## Computed density, volume per atom and minimum direct gap for crystals of three elements

We calculated the density, volume per atom and minimum direct gap of 7 crystals of three elements with LDA, using GPAW 26.7.0, and collected the results in the table below. The mean atomic mass comes straight from the formula, not from the calculations.

\begin{tabular}{lrrrrr}
\hline
crystal & structure & density (g/cm³) & mean atomic mass (u) & volume per atom (Å³) & minimum direct gap (eV) \\
\hline
BiSeBr & Pnma & 7.352 & 122.62 & 27.7 & 1.47 \\
NaLaO2 & R-3m & 5.260 & 48.47 & 15.3 & 4.42 \\
Al3Ga5Te8 & P3m1 & 5.192 & 90.65 & 29.0 & 0.81 \\
ZnSnO2 & I4mm & 5.904 & 54.02 & 15.2 & 1.39 \\
Li2SiO3 & Cmc2\_1 & 2.586 & 14.99 & 9.6 & 5.60 \\
CsTlF3 & Fm-3m & 6.498 & 78.86 & 20.1 & 2.22 \\
Zn2TeSe & R3m & 5.819 & 84.33 & 24.1 & 0.53 \\
\hline
\end{tabular}

There is a clear tendency here. Where the volume per atom is larger, the mean atomic mass is usually higher too. NaLaO2 and ZnSnO2 are an exception. NaLaO2 has a larger volume per atom than ZnSnO2 (15.3 Å³ and 15.2 Å³), but a lower mean atomic mass (48.47 u and 54.02 u). By volume per atom, Al3Ga5Te8 comes out on top with 29.0 Å³ and Li2SiO3 at the bottom with 9.6 Å³. The mean volume per atom is 13.4 Å³ among the 3 crystals that contain oxygen and 25.2 Å³ among the others. LDA usually gives volumes slightly smaller than measured, and so densities slightly too high.